Calculated values of the work function and mean nearest-neighbour distance are reported here for 11 films that contain nitrogen. All calculations used PBEsol as implemented in Quantum ESPRESSO 7.5.

| crystal | crystal structure | film | work function (eV) | mean nearest-neighbour distance (Å) |
|---|---|---|---|---|
| HfTiN(100) | Cmmm | 10.4 Å | 3.658 | 2.1073 |
| Ta2W2CN3(100) | Imm2 | 7.3 Å | 4.653 | 2.1125 |
| Hf2Mo2CN(100) | Cmmm | 13.9 Å | 3.743 | 2.1131 |
| NbN(10-10) | – | 10 Å, Nb at the surface | 3.754 | 2.1505 |
| TiNbN2(001) | I4_1/amd | 8.6 Å | 2.959 | 2.1065 |
| ZrV2N3(10-10) | P-3m1 | 5.2 Å | 4.588 | 1.8991 |
| Sc2AlIn3Sb2N4(010) | – | 10 Å, Sb at the surface | 4.748 | 2.2487 |
| TiAlN2(11-20) | R-3m | 5.8 Å | 4.031 | 1.9612 |
| YSc5N6(010) | Cmmm | 13.6 Å | 3.854 | 2.2058 |
| Zr3N2(0001) | R-3c | 5.2 Å | 4.518 | 2.0920 |
| WN(11-20) | WC type | 4.3 Å | 4.484 | 2.0919 |

Among the crystals listed, Sc2AlIn3Sb2N4(010) has the largest work function (4.748 eV) and TiNbN2(001) the smallest (2.959 eV). For these crystals, mean nearest-neighbour distance and work function vary largely independently of one another.